## Calculated band gaps for crystals of 5 elements

The table lists the band gaps of 9 crystals of 5 elements, as calculated with RPBE in VASP. Prior to these calculations, the structures had been relaxed with PBEsol. Unlike the other values, the mean atomic mass is obtained from the formula alone.

<table>
<tr><th>crystal</th><th>structure</th><th>band gap (eV)</th><th>mean atomic mass (u)</th></tr>
<tr><td>Sc2AlGaSiO8</td><td>Cm</td><td>3.721</td><td>26.4</td></tr>
<tr><td>Al3Ga2In4Sb3As6</td><td>Cm</td><td>0.000</td><td>83.0</td></tr>
<tr><td>BaSrHfTiO6</td><td>F-43m</td><td>2.518</td><td>54.7</td></tr>
<tr><td>MgZn2CdGe2O8</td><td>Imm2</td><td>1.415</td><td>38.6</td></tr>
<tr><td>HfSiGe4Sn2O16</td><td>P1</td><td>3.222</td><td>41.3</td></tr>
<tr><td>HfTi2Co3SiGe2</td><td>Pm</td><td>0.000</td><td>69.4</td></tr>
<tr><td>AlGa4SbAs2P2</td><td>Cm</td><td>0.836</td><td>63.9</td></tr>
<tr><td>TiCoIrRuSi8</td><td>Pmm2</td><td>0.000</td><td>52.1</td></tr>
<tr><td>Hf2TiCo3SiGe2</td><td>Pm</td><td>0.000</td><td>83.9</td></tr>
</table>

A mean band gap of 2.719 eV is found for the 4 crystals that contain oxygen, compared with 0.167 eV for the rest. The mean atomic mass mostly decreases as the band gap increases. This does not hold for AlGa4SbAs2P2 and TiCoIrRuSi8. The band gap of AlGa4SbAs2P2 is larger, 0.836 eV against 0.000 eV, while its mean atomic mass is higher, 63.9 u against 52.1 u. Band gaps calculated with RPBE are usually smaller than measured ones.